Calculated band gaps for 9 crystals that contain caesium (PBE, SIESTA 5.4.2). Before these runs the structures were relaxed with a different method, PBEsol. Unlike the other columns, the mean atomic mass follows from the formula alone.

```
crystal       structure  band gap (eV)  mean atomic mass (u)
Cs2NaScF6         Fm-3m          6.989                    45
CsNbWO6            Imma          2.738                    56
Cs2NbW2SbO12       C2/m          2.930                    58
Cs2CdPbCl6        Fm-3m          2.493                    80
Cs2CdPbBr6        Fm-3m          1.789                   106
CsLaHf2Se6        P-6m2          0.000                   110
Cs4ZrHfI7Br5         P1          1.802                   116
Cs2AuAsI6         Fm-3m          0.000                   130
Cs2PbTe3           Cmcm          0.000                   143
```

There is a general tendency here for a higher mean atomic mass to go with a smaller band gap. The trend fails for Cs2NbW2SbO12 and CsNbWO6. Although the mean atomic mass of Cs2NbW2SbO12 is higher (58 u, against 56 u), its band gap is larger, at 2.930 eV against 2.738 eV.